Transverse speed of sound and density in a set of crystals of two elements

We consider 10 crystals of two elements. Their transverse speed of sound and density were calculated with GPAW 26.7.0 at the PBEsol+D3 level and are listed below.

```
crystal	transverse speed of sound (km/s)	density (g/cm³)
SiC (zinc blende)	7.63	3.2
GaP (zinc blende)	3.49	4.1
BeSe (wurtzite)	3.48	4.4
BeSe (zinc blende)	3.49	4.4
BaS (rock salt)	2.43	4.5
BeSe (rock salt)	3.89	5.1
GaAs (zinc blende)	2.81	5.3
GeC (zinc blende)	5.09	5.9
SnC (zinc blende)	3.60	6.9
InN (zinc blende)	2.69	7.0
```

The transverse speed of sound ranges from 2.43 km/s for BaS to 7.63 km/s for SiC. No clear connection between the density and the transverse speed of sound can be seen among these crystals. The 3 crystals that contain carbon have a mean transverse speed of sound of 5.44 km/s, while the others have one of 3.18 km/s.